The table below lists Debye temperature, volume per atom and estimated Vickers hardness for 8 crystals of space group P3m1. All values were calculated with PET-OMat-S in UPET 0.3.1.

| crystal | elastic Debye temperature (K) | volume per atom (Å³) | estimated Vickers hardness (GPa) |
|---|---|---|---|
| AlIn2Sb2As | 218.60 | 31.991 | 3 |
| AlIn2As3 | 268.40 | 27.500 | 4 |
| AlGaSbAs | 292.31 | 26.828 | 5 |
| AlGa2Sb2P | 292.77 | 27.000 | 5 |
| Ga2AsP | 355.05 | 22.311 | 6 |
| AlGaIn6N8 | 430.24 | 14.713 | 10 |
| Ga3InN4 | 528.99 | 12.806 | 13 |
| InSiCN | 621.23 | 12.873 | 16 |

The volume per atom and the estimated Vickers hardness broadly move in opposite directions: where the volume per atom is larger, the estimated Vickers hardness is mostly lower. The trend does not hold for InSiCN and Ga3InN4. Although InSiCN has the larger volume per atom (12.873 Å³ versus 12.806 Å³), its estimated Vickers hardness of 16 GPa is higher than the 13 GPa of Ga3InN4. The volume per atom ranges from 12.806 Å³ for Ga3InN4 to 31.991 Å³ for AlIn2Sb2As.